The table below gives calculated values of the density of states near the Fermi level and change in volume per atom for 9 point defects in crystals that contain tin. All calculations used PBEsol as implemented in CP2K.

| crystal | crystal structure | defect | DOS within 0.4 eV of the Fermi level (states/eV per atom) | change in volume (%) |
|---|---|---|---|---|
| Ag3Sn | Pmmn | 12.5% Sb | 0.28 | 0.295 |
| Cu3Au3Sn5Bi | P3m1 | 16.7% Ag | 0.37 | 0.021 |
| SiSn | R3m | 25% P | 0.23 | 4.006 |
| SiGe3Sn4 | P3m1 | 6.25% In, +3% biaxial strain in the (0001) plane | 0.17 | 0.264 |
| Cu3Sn2Bi | P-3m1 | 25% As | 0.39 | −2.760 |
| SiGe2Sn | P3m1 | Sb-doped, cell of 36 atoms | 0.18 | 1.406 |
| Ca2GeSn | Amm2 | 25% In | 0.43 | −0.464 |
| CoSn2 | I4/mcm | 6.25% Sb | 0.61 | 0.104 |
| AuSn | NiAs type | 6.25% Ga | 0.36 | 0.505 |

Crystals with a higher density of states near the Fermi level tend to have a smaller change in volume per atom. Exceptions do occur. SiSn with 25% P has a higher density of states near the Fermi level than SiGe3Sn4 with 6.25% In (0.23 states/eV per atom against 0.17 states/eV per atom), yet its change in volume per atom is larger (4.006 % against 0.264 %). The 3 crystals that contain silicon have a mean change in volume per atom of 1.892 %, compared with −0.383 % for the rest. Among the crystals listed, the largest change in volume per atom is found for SiSn with 25% P, at 4.006 %, while Cu3Sn2Bi with 25% As has the smallest, at −2.760 %.